### Calculated net spin moments per atom of crystals of space group P2_1/c that contain oxygen

The table holds net spin moments per atom for 12 crystals of space group P2_1/c that contain oxygen. The values come from PBEsol calculations run in VASP. No calculation lies behind the mean atomic mass. The formula fixes it.

| crystal | net moment per atom (μB) | mean atomic mass (u) |
|---|---|---|
| Ni3P2O8 | 0.462 | 28 |
| Ni2P2O7 | 0.364 | 26 |
| TaVO4 | 0.333 | 49 |
| NbVO4 | 0.331 | 35 |
| NaNiO2 | 0.250 | 28 |
| HfVO4 | 0.167 | 49 |
| IrMoO4 | 0.157 | 59 |
| TaRuO4 | 0.100 | 58 |
| VP2O7 | 0.100 | 22 |
| TiRuO4 | 0.074 | 35 |
| NbRuO4 | 0.046 | 43 |
| TiNbO4 | 0.023 | 34 |

Net spin moment per atom does not follow mean atomic mass in any clear way across these crystals. Averaged over the 3 crystals that contain nickel, the net spin moment per atom is 0.359 μB. For the remaining crystals it is 0.148 μB.